## Calculated values of change in volume per atom and density of states near the Fermi level for point defects in crystals that contain aluminium

For 13 point defects in crystals that contain aluminium, the table gives the change in volume per atom and density of states near the Fermi level as we calculate them with PBEsol, using GPAW 26.7.0.

<table>
<tr><th>crystal</th><th>crystal structure</th><th>defect</th><th>change in volume (%)</th><th>DOS within 0.4 eV of the Fermi level (states/eV per atom)</th></tr>
<tr><td>CaAl2Si2</td><td>P-3m1</td><td>As-doped, cell of 30 atoms</td><td>0.08</td><td>0.14</td></tr>
<tr><td>Li2AlAuAs2</td><td>R3m</td><td>12.5% Cd</td><td>3.23</td><td>0.17</td></tr>
<tr><td>TiTa2NbAl12</td><td>Pmmm</td><td>Zr-doped, cell of 32 atoms</td><td>1.21</td><td>0.28</td></tr>
<tr><td>BaAl4</td><td>I4/mmm</td><td>Rb-doped, cell of 25 atoms</td><td>0.17</td><td>0.28</td></tr>
<tr><td>TiTaAl6</td><td>Cmmm</td><td>Zr-doped, cell of 32 atoms</td><td>1.21</td><td>0.30</td></tr>
<tr><td>HfAl3</td><td>I4/mmm</td><td>25% Nb</td><td>-1.84</td><td>0.32</td></tr>
<tr><td>ZrTaAlC</td><td>P-6m2</td><td>25% Hf</td><td>-0.46</td><td>0.34</td></tr>
<tr><td>Al3Rh</td><td>Cu3Au type</td><td>Au-doped, cell of 32 atoms</td><td>1.51</td><td>0.35</td></tr>
<tr><td>AlGa</td><td>R-3m</td><td>Pb-doped, cell of 50 atoms</td><td>2.00</td><td>0.39</td></tr>
<tr><td>Al</td><td>hcp</td><td>Mg-doped, cell of 48 atoms</td><td>0.59</td><td>0.39</td></tr>
<tr><td>La3Al11</td><td>Immm</td><td>Sn-doped, cell of 28 atoms</td><td>1.34</td><td>0.41</td></tr>
<tr><td>AlNiCu</td><td>P3m1</td><td>11.1% Ge</td><td>0.24</td><td>0.59</td></tr>
<tr><td>Ti3Al2Ni3</td><td>Pm</td><td>16.7% Cu</td><td>1.27</td><td>0.93</td></tr>
</table>

We find no clear link between density of states near the Fermi level and change in volume per atom here. Of all entries, Li2AlAuAs2 with 12.5% Cd shows the largest change in volume per atom (3.23 %) and HfAl3 with 25% Nb the smallest change in volume per atom (-1.84 %).